### Table of shear modulus and volume per atom: crystals that contain tin

The shear modulus and volume per atom of 12 crystals that contain tin were computed with SevenNet 0.13.0, using SevenNet-l3i5+D3(BJ), and are shown in the following table.

```
crystal    structure  shear modulus (GPa)  volume per atom (Å³)
ZnSn2O3         Cmm2                14.41                17.214
LaTaSn2O6       C2/m                42.44                15.570
SnC3O8            C2                52.49                 9.702
SiGeSn2O8        P-1               115.15                10.424
HfSiSn2O8       Cmm2               106.48                11.232
Pt2SnS6        P-31m                20.51                19.715
Mg2GeSnO6         R3                95.08                10.519
Mg2GeSnO6         Cc                36.74                12.888
Ge5SnN8         R-3m               125.25                10.654
SnPbBr6         P312                 3.12                34.706
SiGeSn2O8       P2/m               112.05                10.484
Sn2I3Br         P3m1                 4.91                38.641
```

On the whole, a higher shear modulus goes together with a smaller volume per atom in this table. Compare Ge5SnN8 with SnC3O8. The shear modulus of Ge5SnN8 is higher (125.25 GPa against 52.49 GPa), while its volume per atom is larger (10.654 Å³ against 9.702 Å³), contrary to the tendency.

The 3 crystals that contain silicon have a mean shear modulus of 111.23 GPa. For the others, the mean is 43.88 GPa. No crystal in the table exceeds the shear modulus of Ge5SnN8, which is 125.25 GPa, and none falls below that of SnPbBr6, which is 3.12 GPa.